Calculated values of transverse speed of sound and lattice parameter a are tabulated for 9 crystals of space group Fm-3m that contain platinum. The method is PBEsol and the unnamed program. The mean atomic mass needs no calculation beyond the formula itself.

\begin{tabular}{lrrr}
\hline
crystal & transverse speed of sound (km/s) & a (Å) & mean atomic mass (u) \\
\hline
Pt7Sb & 1.5 & 7.943 & 186 \\
Pt7Sn & 1.7 & 7.924 & 186 \\
AuPt7 & 1.7 & 7.874 & 195 \\
AgPt7 & 2.0 & 7.854 & 184 \\
AlPt7 & 2.0 & 7.800 & 174 \\
CuPt7 & 2.1 & 7.763 & 179 \\
CoPt7 & 2.1 & 7.760 & 178 \\
LiPt7 & 2.2 & 7.752 & 172 \\
FeNi6Pt & 3.1 & 7.102 & 75 \\
\hline
\end{tabular}

The transverse speed of sound ranges from 1.5 km/s for Pt7Sb to 3.1 km/s for FeNi6Pt. On the whole, the transverse speed of sound is lower where the lattice parameter a is larger. Along CuPt7 2.1 km/s, AgPt7 2.0 km/s, AuPt7 1.7 km/s, where one element moves down its group, the transverse speed of sound falls throughout.